Below are the minimum direct gap, effective hole mass and effective electron mass of 14 crystals of space group R3m. These were computed, not measured. We used LAK as run in VASP. We did not calculate the mean atomic mass. We read it off the chemical formula.

| crystal | mean atomic mass (u) | minimum direct gap (eV) | hole mass (mₑ) | electron mass (mₑ) |
|---|---|---|---|---|
| Si3Ge5 | 55.93 | 1.145 | 0.1 | 0.19 |
| Zn2TeSe | 84.33 | 1.166 | 0.3 | 0.14 |
| LiAlSe2 | 47.97 | 1.501 | 0.8 | 0.22 |
| ScBiO3 | 60.39 | 2.040 | 2.6 | 0.35 |
| ScZnInO4 | 41.31 | 2.396 | 2.0 | 0.29 |
| MgZnSe2 | 61.91 | 2.540 | 0.4 | 0.18 |
| KLaTeS | 84.42 | 2.568 | 0.7 | 0.68 |
| SiSnC2 | 42.70 | 2.832 | 0.4 | 0.32 |
| ZrGe2SnO6 | 45.12 | 3.054 | 2.2 | 0.73 |
| TiSnPb2O6 | 67.70 | 3.276 | 0.8 | 1.19 |
| LuScO3 | 53.58 | 3.896 | 1.0 | 0.91 |
| LiBrO3 | 26.97 | 4.248 | 1.0 | 0.75 |
| SrZrO3 | 45.37 | 4.505 | 1.4 | 0.70 |
| MgAl2O4 | 20.32 | 5.696 | 2.1 | 0.39 |

Effective electron mass and minimum direct gap tended to rise together. A larger effective electron mass usually came with a larger minimum direct gap. TiSnPb2O6 went against this. Its effective electron mass was larger than that of MgAl2O4 (1.19 mₑ against 0.39 mₑ). Yet its minimum direct gap was smaller: 3.276 eV against 5.696 eV. Another case went against the trend. We compared LiAlSe2 with MgZnSe2. The effective electron mass was larger for LiAlSe2 (0.22 mₑ against 0.18 mₑ). The minimum direct gap of LiAlSe2 was smaller than that of MgZnSe2, though (1.501 eV against 2.540 eV). The minimum direct gap ranged from 1.145 eV for Si3Ge5 to 5.696 eV for MgAl2O4. The mean minimum direct gap was 3.639 eV for the 8 crystals that contain oxygen. It was 1.959 eV for all other crystals.